A table of crystals of space group R3m with their minimum optical phonon frequency, formation energy, maximum zone-centre phonon frequency without LO shift and density

The table lists 17 crystals of space group R3m with their minimum optical phonon frequency, formation energy, maximum zone-centre phonon frequency without LO shift and density. All values were calculated with PBEsol in the unnamed plane-wave code.

| crystal | min. optical phonon at Γ (cm⁻¹) | formation energy (eV/atom) | max. phonon at Γ, no LO shift (cm⁻¹) | density (g/cm³) |
|---|---|---|---|---|
| HfTiN2 | 139.5 | -1.52 | 552.02 | 8.1 |
| HfGe2N4 | 86.7 | -0.48 | 867.33 | 8.0 |
| CdSnPb2Se4 | 44.2 | -0.49 | 156.81 | 7.6 |
| CdGeBiP | 18.5 | 0.08 | 386.48 | 7.1 |
| Cd5Te4Se | 20.9 | -0.41 | 182.21 | 5.8 |
| Ga3B2Sb5 | 34.8 | 0.23 | 559.89 | 5.8 |
| GaCuO2 | 67.3 | -1.09 | 551.96 | 5.8 |
| GaIn4Sb5 | 25.2 | -0.07 | 203.45 | 5.7 |
| In4SbAsP2 | 28.4 | -0.13 | 309.45 | 5.3 |
| Al2Ga2InSb5 | 27.2 | -0.09 | 318.30 | 5.1 |
| SiGe9 | 45.3 | 0.01 | 387.70 | 5.0 |
| Mn2TeSe | 36.9 | 0.01 | 223.82 | 4.9 |
| CuScO2 | 91.8 | -2.09 | 573.42 | 4.7 |
| CuGePS | 71.9 | -0.26 | 397.72 | 4.5 |
| Mg2Zn2TeSe3 | 31.8 | -0.79 | 332.52 | 4.4 |
| MgZnO2 | 115.7 | -2.04 | 538.86 | 4.3 |
| CaInAsSe | 29.0 | -0.86 | 219.83 | 4.1 |

Do not look for a pattern between density and formation energy here. The table shows none. HfTiN2 has a density of 8.1 g/cm³, and HfGe2N4 one of 8.0 g/cm³. That is nearly the same. Yet the formation energy is -1.52 eV/atom for HfTiN2 and -0.48 eV/atom for HfGe2N4. Split the table in two. The 3 crystals that contain cadmium have a mean density of 6.8 g/cm³. The others have a mean of 5.4 g/cm³. HfTiN2 has the highest density in the table, at 8.1 g/cm³. CaInAsSe has the lowest density, at 4.1 g/cm³. These results say nothing about whether each crystal can actually be made. Some of them exist only on paper.